For 17 point defects in crystals that contain tin, the table gives the distance to the site's neighbours and change in volume per atom as obtained from PBE+D3(BJ) calculations carried out with GPAW.

```
crystal     crystal structure                                            defect  mean distance to neighbours (Å)  change in volume (%)
MoSnS4                  P-6m2                                            25% Cl                             2.79                 4.359
Sn2TeSeS2                P3m1  12.5% Ga, +1% biaxial strain in the (0001) plane                             2.83                 2.364
Sn2TeS3                  P3m1                        Bi-doped, cell of 24 atoms                             3.03                 2.173
Sn2Te2SeS                P3m1                                            25% Bi                             2.93                 1.688
ZrSn4Se2S8               P3m1                                            25% Bi                             2.77                 1.359
TiNbSn2S8                P3m1                        Bi-doped, cell of 36 atoms                             2.68                 1.199
ZrSn3Se4S4               P3m1                        Sb-doped, cell of 36 atoms                             2.92                 1.153
SnS2                   P6_3mc                        Cl-doped, cell of 24 atoms                             2.75                 0.968
Sn4Se3S5                   Cm                        Sb-doped, cell of 24 atoms                             2.99                 0.221
SnSeS                    P3m1                        Sb-doped, cell of 24 atoms                             2.66                -0.050
TiSnSe4                  P2/m                         P-doped, cell of 24 atoms                             2.52                -0.387
TiSnSeS3                 P3m1                                          16.7% As                             2.61                -0.776
HfSnSe2S2                  Pm                        La-doped, cell of 24 atoms                             3.00                -0.841
HfSnS4                  P-3m1                        As-doped, cell of 24 atoms                             2.69                -1.100
ZrSn2S6                 P-3m1                        Ta-doped, cell of 36 atoms                             2.49                -1.547
TiSn2Se6                P-3m1                                           16.7% P                             2.51                -4.610
GeSnS4                   P3m1                        Ga-doped, cell of 24 atoms                             2.47                -4.791
```

- The change in volume per atom ranges from -4.791 % for Ga-doped GeSnS4 to 4.359 % for MoSnS4 with 25% Cl.
- There is a general tendency in the table for the distance to the site's neighbours to be larger when the change in volume per atom is larger.
- An exception is found in Bi-doped TiNbSn2S8 and La-doped HfSnSe2S2, where the crystal with the larger change in volume per atom, Bi-doped TiNbSn2S8 (1.199 % against -0.841 %), has the smaller distance to the site's neighbours, 2.68 Å against 3.00 Å.
- Averaged over the 3 crystals that contain tellurium, the change in volume per atom is 2.075 %. For the remaining crystals the mean is -0.346 %.